# Point defects in crystals that contain barium: change in volume per atom and distance to the site's neighbours

Calculated change in volume per atom and distance to the site's neighbours of 14 point defects in crystals that contain barium are given below. Method: SevenNet-l3i5. Program: SevenNet 0.13.0.

| crystal | crystal structure | defect | change in volume (%) | mean distance to neighbours (Å) |
|---|---|---|---|---|
| Ba2TaFeO6 | P4/mmm | 8.33% N | −0.4 | 1.9321 |
| BaMn2P2 | I4/mmm | C-doped, cell of 25 atoms | −1.6 | 1.9853 |
| Ba2HfTiO6 | Fm-3m | Fe-doped, cell of 40 atoms | −0.8 | 2.0999 |
| BaB6 | Pm-3m | 4.17% Cl | 4.8 | 2.2327 |
| BaCu2O2 | I4_1/amd | Pb-doped, cell of 30 atoms | 3.5 | 2.4633 |
| BaLaAlS4 | P2_1/m | Zr-doped, cell of 28 atoms | −1.8 | 2.6754 |
| BaBiO3 | R-3 | Se-doped, cell of 30 atoms | 4.3 | 2.6933 |
| BaZrS3 | Pnma | 4.17% Cl | 0.2 | 2.7243 |
| Ba2TiNbO6 | P4/mmm | Y-doped, cell of 30 atoms | −0.6 | 2.8341 |
| BaCd2P2 | P-3m1 | S-doped, cell of 30 atoms | 0.1 | 2.8469 |
| BaS | rock salt | 25% N | −2.1 | 3.2452 |
| BaCu2S2 | I4/mmm | Rb-doped, cell of 25 atoms | 0.8 | 3.3406 |
| BaRh2 | cubic Laves | Rb-doped, cell of 24 atoms | 0.0 | 3.3761 |
| Ba2Bi | I4/mmm | 10% Sn | 0.1 | 3.7457 |

The change in volume per atom of BaB6 with 4.17% Cl, 4.8 %, is the largest in the table. That of BaS with 25% N, −2.1 %, is the smallest. Distance to the site's neighbours and change in volume per atom show no clear relation in this table. The distance to the site's neighbours of Zr-doped BaLaAlS4 (2.6754 Å) is close to that of Se-doped BaBiO3 (2.6933 Å). Their changes in volume per atom differ clearly: −1.8 % against 4.3 %.